**Computed change in volume per atom and distance to the site's neighbours for magnesium-doped crystals**

The following table holds change in volume per atom and distance to the site's neighbours of 10 magnesium-doped crystals, as computed with SevenNet-0 in SevenNet.

```
crystal,crystal structure,defect,change in volume (%),mean distance to neighbours (Å)
In,hcp,"Mg-doped, cell of 36 atoms",-0.856,3.340
CdTe,zinc blende,"Mg-doped, cell of 32 atoms",-0.377,2.826
Ga2InSbP2,P3m1,"Mg-doped, cell of 24 atoms",-1.648,2.667
InAs,wurtzite,"Mg-doped, cell of 48 atoms",-0.414,2.634
LiGaSe2,I-42d,"Mg-doped, cell of 32 atoms",0.978,2.610
Al2In3As5,Imm2,"Mg-doped, cell of 30 atoms",-0.406,2.609
Li2BrCl,P4/mmm,"Mg-doped, cell of 32 atoms",1.271,2.592
Si10GeSn5,P2,"Mg-doped, cell of 32 atoms",0.011,2.589
LiNbO3,R3c,"Mg-doped, cell of 40 atoms",0.539,2.125
LiNiO2,I4_1/amd,"Mg-doped, cell of 32 atoms",1.731,2.042
```

Mg-doped In has the largest distance to the site's neighbours in the table, at 3.340 Å, and Mg-doped LiNiO2 the smallest, at 2.042 Å. We see a general tendency for a larger change in volume per atom to go with a smaller distance to the site's neighbours. Mg-doped CdTe and Mg-doped InAs do not fit the tendency. With the larger change in volume per atom (-0.377 % against -0.414 %), Mg-doped CdTe still has the larger distance to the site's neighbours (2.826 Å against 2.634 Å). Averaged over the 4 crystals that contain lithium, the distance to the site's neighbours is 2.342 Å, against 2.777 Å for the rest.